**Crystals of space group P3m1 and their calculated mean nearest-neighbour distance and effective electron mass**

For this numerical experiment the mean nearest-neighbour distance and effective electron mass of 15 crystals of space group P3m1 were calculated with PBEsol, using SIESTA 5.4.2, and the results are collected in the following table. Whether every one of these crystals can be made is not something these calculations reveal, and some of them exist only on paper.

| crystal | mean nearest-neighbour distance (Å) | electron mass (mₑ) |
|---|---|---|
| Zn2Pb2SeS3 | 2.52 | 0.674 |
| ZrSiC2 | 1.99 | 0.525 |
| YAlN2 | 1.99 | 0.247 |
| Mg6Cd2Se3S5 | 2.50 | 0.205 |
| ZnS | 2.32 | 0.175 |
| YGaN2 | 2.03 | 0.145 |
| Zn3CdSe2S2 | 2.38 | 0.125 |
| CaZnCdSe3 | 2.56 | 0.125 |
| YInN2 | 2.20 | 0.120 |
| MgZn2Te3 | 2.68 | 0.115 |
| Cd4SeS3 | 2.54 | 0.106 |
| Cd2SeS | 2.55 | 0.092 |
| MgCd3TeSe3 | 2.65 | 0.086 |
| Al5InSb4As2 | 2.59 | 0.064 |
| MgCdHgSe3 | 2.62 | 0.045 |

- The effective electron mass of Zn2Pb2SeS3, 0.674 mₑ, is the largest in the set, whereas that of MgCdHgSe3, 0.045 mₑ, is the smallest.
- A general tendency emerges from the data, in that a smaller mean nearest-neighbour distance is usually found in crystals with a larger effective electron mass.
- One pair that departs from this trend is Zn2Pb2SeS3 and YGaN2. Although the effective electron mass of Zn2Pb2SeS3 is larger (0.674 mₑ compared with 0.145 mₑ), its mean nearest-neighbour distance of 2.52 Å is larger than the 2.03 Å found for YGaN2.
- The effective electron mass decreases steadily along YAlN2 0.247 mₑ, YGaN2 0.145 mₑ, YInN2 0.120 mₑ, a series in which one element descends through its group while the rest of the formula is kept.